## Formation energy, density and volume per atom for a set of crystals that contain antimony

We calculated the formation energy, density and volume per atom of 8 crystals that contain antimony with PBEsol in CP2K 2026.2 and give the results in the table. Unlike the other columns, the mean atomic mass comes from the formula, not from the calculations.

| crystal | structure | formation energy (eV/atom) | density (g/cm³) | volume per atom (Å³) | mean atomic mass (u) |
|---|---|---|---|---|---|
| BiSb6As | R3m | 0.027 | 6.805 | 30.94 | 127 |
| GaSb | P4/mmm | 0.162 | 6.171 | 25.76 | 96 |
| Ga2In5Sb7 | R3m | −0.074 | 5.477 | 33.91 | 112 |
| In4Sb3P | P-43m | −0.074 | 5.399 | 32.89 | 107 |
| Na3SbTe4 | I-43m | −0.466 | 4.663 | 31.21 | 88 |
| Na3SbSe4 | I-43m | −0.665 | 3.995 | 26.32 | 63 |
| Al2B2SbN3 | Amm2 | −0.243 | 3.442 | 14.43 | 30 |
| Na3SbS4 | I-43m | −0.753 | 2.917 | 22.70 | 40 |

In most cases a crystal whose formation energy is higher than another's also has a density that is higher. Compare GaSb and BiSb6As: the formation energy is 0.162 eV/atom for GaSb and 0.027 eV/atom for BiSb6As, while the density is 6.171 g/cm³ and 6.805 g/cm³. So here the higher formation energy goes with the lower density. The series Na3SbS4 −0.753 eV/atom, Na3SbSe4 −0.665 eV/atom, Na3SbTe4 −0.466 eV/atom differs in one element only, taken from successive rows of one group. The formation energy rises throughout. The highest formation energy in the set belongs to GaSb at 0.162 eV/atom, the lowest to Na3SbS4 at −0.753 eV/atom. The mean formation energy is −0.628 eV/atom for the 3 crystals that contain sodium and −0.040 eV/atom for those that do not.